## Volume per atom, density and formation energy of crystals that contain rubidium

The following table holds calculated values. It gives the volume per atom, density and formation energy for 9 crystals that contain rubidium. The calculations used SevenNet-l3i5+D3(BJ) in SevenNet 0.13.0.

```
crystal              volume per atom (Å³)  density (g/cm³)  formation energy (eV/atom)
RbY2AgF8 (P2/m)                     16.12            4.490                     -3.4309
CsRbSnF6 (P-3m1)                    18.59            4.476                     -2.8630
Rb2KTa3B2O12 (Amm2)                 13.49            5.946                     -2.6711
Rb2KAsF6 (Fm-3m)                    19.23            3.444                     -2.6409
CsRbClF (P4mm)                      33.91            3.340                     -2.3861
Rb2KAsCl5F (I4mm)                   29.06            2.749                     -1.7764
Rb3W2Cl9 (P6_3/mmc)                 26.72            4.187                     -1.4526
Rb2S (antifluorite)                 38.57            2.913                     -1.1302
RbInH8N4 (P4/n)                     11.14            2.815                     -0.3407
```

The highest density belongs to Rb2KTa3B2O12. The lowest density belongs to Rb2KAsCl5F. Where the density is higher, the formation energy is usually lower. Rb3W2Cl9 and CsRbClF go against this tendency. The density of Rb3W2Cl9 is higher, at 4.187 g/cm³ against 3.340 g/cm³. Yet its formation energy is higher, at -1.4526 eV/atom against -2.3861 eV/atom. The tendency also fails for Rb2S and Rb2KAsCl5F. Here Rb2S has a higher density (2.913 g/cm³ versus 2.749 g/cm³). Its formation energy, however, is higher (-1.1302 eV/atom versus -1.7764 eV/atom).